The following table contains mean nearest-neighbour distance, shear modulus and longitudinal speed of sound for 18 crystals of space group P-43m. The values were calculated with UPET 0.3.1 at the PET-OMat-S level. Mean atomic masses are obtained from the formulas alone and were not calculated.

<table>
<tr><th>crystal</th><th>mean nearest-neighbour distance (Å)</th><th>mean atomic mass (u)</th><th>shear modulus (GPa)</th><th>longitudinal speed of sound (km/s)</th></tr>
<tr><td>Ga3InSb4</td><td>2.7254</td><td>101.4</td><td>24.7</td><td>3.8</td></tr>
<tr><td>CdHg3Se4</td><td>2.7010</td><td>128.8</td><td>14.6</td><td>3.0</td></tr>
<tr><td>Al3GaSb4</td><td>2.6967</td><td>79.7</td><td>29.0</td><td>4.5</td></tr>
<tr><td>Si3Sb4</td><td>2.6512</td><td>81.6</td><td>23.8</td><td>4.0</td></tr>
<tr><td>Zr4Co4BiSb3</td><td>2.6430</td><td>97.9</td><td>77.8</td><td>5.1</td></tr>
<tr><td>Cd4TeS3</td><td>2.6246</td><td>84.2</td><td>15.4</td><td>3.7</td></tr>
<tr><td>Cd4SeS3</td><td>2.5901</td><td>78.1</td><td>17.3</td><td>3.9</td></tr>
<tr><td>Li4Ga4Si3Ge</td><td>2.5489</td><td>38.6</td><td>44.7</td><td>5.7</td></tr>
<tr><td>Mn4FeRh7Si4</td><td>2.5420</td><td>69.3</td><td>60.9</td><td>5.7</td></tr>
<tr><td>Ga3InAs4</td><td>2.5271</td><td>78.0</td><td>32.1</td><td>4.4</td></tr>
<tr><td>Mg3CdS4</td><td>2.4811</td><td>39.2</td><td>18.7</td><td>5.4</td></tr>
<tr><td>ZnCd3S4</td><td>2.4519</td><td>66.4</td><td>21.4</td><td>4.4</td></tr>
<tr><td>Si3As4</td><td>2.4265</td><td>54.8</td><td>40.1</td><td>5.1</td></tr>
<tr><td>Mg3Cu3P4</td><td>2.4219</td><td>38.7</td><td>23.6</td><td>5.5</td></tr>
<tr><td>Ga3InP4</td><td>2.4198</td><td>56.0</td><td>41.6</td><td>5.5</td></tr>
<tr><td>Si7C</td><td>2.1365</td><td>26.1</td><td>65.3</td><td>8.8</td></tr>
<tr><td>ScAl3N4</td><td>1.9463</td><td>22.7</td><td>83.1</td><td>9.3</td></tr>
<tr><td>CrReO4</td><td>1.8366</td><td>50.4</td><td>19.0</td><td>3.1</td></tr>
</table>

Where the longitudinal speed of sound is higher, the shear modulus is, as a rule, higher too. An exception is formed by Mg3CdS4 and Ga3InSb4: the longitudinal speed of sound of Mg3CdS4 (5.4 km/s) is higher than that of Ga3InSb4 (3.8 km/s), yet its shear modulus (18.7 GPa) is lower than that of Ga3InSb4 (24.7 GPa). Averaged over the 5 crystals that contain cadmium, the shear modulus is 17.5 GPa. For the other crystals the average is 43.5 GPa.

Whether each of these crystals can actually be made is not shown by such calculations, and some are known only on paper.